# Computed effective electron mass and mean nearest-neighbour distance for crystals of four elements

For 7 crystals of four elements, the effective electron mass and mean nearest-neighbour distance were calculated with WC in SIESTA and are given in the table. The mean atomic mass follows from the chemical formula alone.

| crystal | structure | electron mass (mₑ) | mean nearest-neighbour distance (Å) | mean atomic mass (u) |
|---|---|---|---|---|
| CaHfO2F2 | R3m | 1.610 | 2.144 | 48.09 |
| NaLuTi2O6 | Amm2 | 1.447 | 1.972 | 38.97 |
| LaYAl2O6 | Imm2 | 0.770 | 1.985 | 37.78 |
| K5AuI2O2 | Pbam | 0.678 | 2.659 | 67.83 |
| Sr3ZrTi2O9 | P-3m1 | 0.562 | 2.121 | 39.59 |
| Cs2KGaCl6 | F-43m | 0.512 | 2.747 | 58.73 |
| AlGaIn2O6 | R3 | 0.218 | 1.967 | 42.23 |

Of all entries, Cs2KGaCl6 has the largest mean nearest-neighbour distance (2.747 Å) and AlGaIn2O6 the smallest mean nearest-neighbour distance (1.967 Å). Most crystals with a higher mean atomic mass also show a larger mean nearest-neighbour distance. AlGaIn2O6 has a higher mean atomic mass than LaYAl2O6, 42.23 u against 37.78 u. Its mean nearest-neighbour distance is nevertheless smaller, 1.967 Å against 1.985 Å.